Here are elastic constant C13 and density for 10 crystals of four elements. The calculations used PET-OMat-S and were carried out in UPET 0.3.1.

```
crystal,C13 (GPa),density (g/cm³)
Na2LaBiSb (P4/nmm),18.89,5.508
Ba2VPO6 (P4/mmm),79.00,5.901
AlGa2In2N5 (I-4m2),116.73,5.904
Ti3CrMo2N6 (P-6),131.33,6.330
SrNiCuAs2 (I-4m2),51.34,6.518
LaZnNi2Si (I4mm),84.53,6.839
CrAlInCu (P4mm),80.27,6.938
MnCo2Ni4Ru (P-4m2),139.86,9.177
TaIrRuGe (P4mm),163.15,15.041
Ta4Fe2IrOs (R-3m),177.68,16.186
```

The density ranges from 5.508 g/cm³ for Na2LaBiSb to 16.186 g/cm³ for Ta4Fe2IrOs. A higher elastic constant C13 tends to go with a higher density.

Ti3CrMo2N6 and CrAlInCu are one exception to this. The elastic constant C13 of Ti3CrMo2N6 is higher (131.33 GPa against 80.27 GPa). Its density is lower (6.330 g/cm³ against 6.938 g/cm³). A further case runs against the tendency. For AlGa2In2N5, the elastic constant C13 is 116.73 GPa, and for SrNiCuAs2 it is 51.34 GPa. The density of AlGa2In2N5 is lower, at 5.904 g/cm³ compared to 6.518 g/cm³ for SrNiCuAs2.